**Computed surface energy and band gap for a set of films that contain strontium**

The table lists the surface energy and band gap of 9 films that contain strontium. We calculate all values with PBEsol in VASP 6.6.1.

| crystal | crystal structure | film | surface energy (J/m²) | band gap (eV) |
|---|---|---|---|---|
| CsSrBr3(001) | Pnma | 12.1 Å | 0.214 | 4.0 |
| SrAg4Sb2(10-10) | R-3m | 5.4 Å | 0.799 | 0.0 |
| SrF2(311) | fluorite | 10.4 Å | 0.919 | 5.5 |
| Sr2CoCu2S2O2(100) | I4/mmm | 5.7 Å | 0.950 | 0.0 |
| SrPd2Ge2(100) | I4/mmm | 6.5 Å | 1.032 | 0.0 |
| SrCa4S5(11-20) | R-3m | 6.1 Å | 1.038 | 1.4 |
| Sr2LiReO6(100) | I4/m | 11.0 Å | 1.139 | 0.7 |
| SrCa3O4(11-20) | R-3m | 3.4 Å | 1.144 | 2.3 |
| SrCo2Ge2(101) | I4/mmm | 7.5 Å | 1.328 | 0.0 |

With 1.328 J/m², SrCo2Ge2(101) reaches the highest surface energy of the set. CsSrBr3(001) marks the other end with 0.214 J/m². The band gap and the surface energy show no clear relation in this table.